Crystals that contain iron: calculated mean nearest-neighbour distance, density and density of states near the Fermi level

Consider the 6 crystals that contain iron in the table below, whose mean nearest-neighbour distance, density and density of states near the Fermi level have been obtained from PBE calculations run in VASP. The mean atomic mass is simply obtained from the formula of each crystal, not from the calculations.

| crystal | structure | mean atomic mass (u) | mean nearest-neighbour distance (Å) | density (g/cm³) | DOS within 0.2 eV of the Fermi level (states/eV per atom) |
|---|---|---|---|---|---|
| LaFePtSi2 | I-4m2 | 89.2 | 2.56 | 8.6 | 0.56 |
| Fe3NiB4 | Cm | 33.7 | 1.96 | 7.0 | 0.63 |
| FeS | P4/nmm | 44.0 | 2.18 | 4.7 | 0.93 |
| FeCo3B2 | Fmm2 | 42.4 | 2.13 | 8.0 | 0.99 |
| FeCo3 | Cu3Au type | 58.2 | 2.50 | 8.7 | 1.04 |
| Fe2SeS | P-6m2 | 55.7 | 2.34 | 6.9 | 1.09 |

The mean nearest-neighbour distance ranges from 1.96 Å for Fe3NiB4 up to 2.56 Å for LaFePtSi2. Here the mean atomic mass and the mean nearest-neighbour distance put the crystals in one and the same order, without exception.